The following table holds density, longitudinal speed of sound, bulk modulus and formation energy of 14 crystals of space group Imm2, as computed with PET-MAD-S 1.6 in UPET 0.3.1.

| crystal | density (g/cm³) | longitudinal speed of sound (km/s) | bulk modulus (GPa) | formation energy (eV/atom) |
|---|---|---|---|---|
| GeSn5Pb4 | 6.79 | 2.98 | 38.65 | 0.122 |
| In5Sb3P2 | 5.38 | 3.89 | 49.96 | -0.256 |
| Ba4Cu4SbAsP2 | 5.82 | 4.11 | 54.81 | -0.874 |
| Ba4LiAuPt2As4 | 7.55 | 3.57 | 55.88 | -1.131 |
| GaInBSb3 | 5.81 | 4.12 | 57.77 | 0.121 |
| Ga3As2P | 4.92 | 5.02 | 66.94 | -0.464 |
| Si4GePb | 4.59 | 5.14 | 69.18 | 0.213 |
| MgBe4Se4S | 3.72 | 5.92 | 72.37 | -1.059 |
| Al4GaP4N | 2.87 | 7.59 | 90.55 | -0.677 |
| Si4GeC | 3.27 | 7.82 | 110.81 | 0.245 |
| ScHfV2W2 | 11.05 | 4.61 | 150.77 | -0.017 |
| Ge2SnC3 | 6.27 | 7.27 | 163.05 | 0.511 |
| TaSi4C5 | 5.30 | 8.41 | 207.80 | -0.168 |
| Hf2Ta2NbC5 | 12.46 | 6.05 | 245.19 | -0.905 |

We see a general tendency for a higher bulk modulus to go with a higher longitudinal speed of sound. Not every pair follows the pattern. For ScHfV2W2 and MgBe4Se4S, the bulk moduli are 150.77 GPa and 72.37 GPa, so ScHfV2W2 has the higher bulk modulus, yet the longitudinal speeds of sound are 4.61 km/s and 5.92 km/s, and the longitudinal speed of sound of ScHfV2W2 is the lower one.